Computed volume per atom, formation energy and minimum direct gap of crystals that contain hafnium

The following table gives the volume per atom, formation energy and minimum direct gap for 10 crystals that contain hafnium. These values come from LDA calculations carried out in VASP.

| crystal | structure | volume per atom (Å³) | formation energy (eV/atom) | minimum direct gap (eV) |
|---|---|---|---|---|
| HfTiO4 | I4_1/a | 10.2 | −3.7246 | 3.334 |
| HfO2 | fluorite | 10.3 | −3.9626 | 3.727 |
| Zr2HfTiO8 | Pmm2 | 10.4 | −3.7450 | 2.815 |
| ZrHfO4 | R-3m | 10.5 | −3.9136 | 3.632 |
| HfO2 | Pca2_1 | 10.7 | −4.0018 | 4.532 |
| HfZnN2 | P3m1 | 11.6 | −1.3192 | 2.789 |
| Mg2ZrHfO6 | P4/mmm | 13.1 | −2.9135 | 0.998 |
| SrHfO3 | P4/mbm | 13.1 | −3.8056 | 3.711 |
| Hf2GeN4 | P2_1/m | 14.2 | −1.2940 | 1.624 |
| HfTiO4 | Pmc2_1 | 17.8 | −3.5238 | 3.116 |

The minimum direct gap mostly decreases as the formation energy increases. HfTiO4 (I4_1/a) departs from this trend. Its formation energy is higher than that of Zr2HfTiO8 (−3.7246 eV/atom against −3.7450 eV/atom), yet its minimum direct gap is larger (3.334 eV against 2.815 eV). HfO2 (Pca2_1) has the largest minimum direct gap in the table, and Mg2ZrHfO6 has the smallest minimum direct gap. Calculations with LDA usually yield volumes slightly below measured values, and densities slightly above them.